## Crystals of four elements: band gaps

Calculations with PBE+U in Quantum ESPRESSO gave the band gaps of the 12 crystals of four elements listed here. The geometries had been relaxed with a different method, PBEsol, prior to these calculations. The mean atomic mass required no calculation. It was determined from the formula of each crystal.

```
crystal    structure  band gap (eV)  mean atomic mass (u)
BaCaHf2O6       Imm2          4.268                    63
LiMnPO4          I-4          3.449                    22
LiMnPO4      P-42_1m          3.276                    22
Mg4ZnCdO6      P-3m1          2.422                    31
TaNbAl2O8       Imm2          2.362                    38
Cd2SeSO8        Amm2          2.311                    39
Sc2FeBiO6         Cm          2.260                    45
HfSi2SnO8       Pmmm          2.029                    40
ScGaCu2O4      P-3m1          1.522                    38
Na2AlGaO4      P-3m1          1.384                    26
MgZn2CdO4      I-42m          1.112                    41
HfTiV2O8          Pm          0.825                    38
```

At 4.268 eV, BaCaHf2O6 showed the largest band gap of the table. HfTiV2O8 showed the smallest band gap, at 0.825 eV. Comparing band gap with mean atomic mass for these crystals gave no clear tendency in either direction.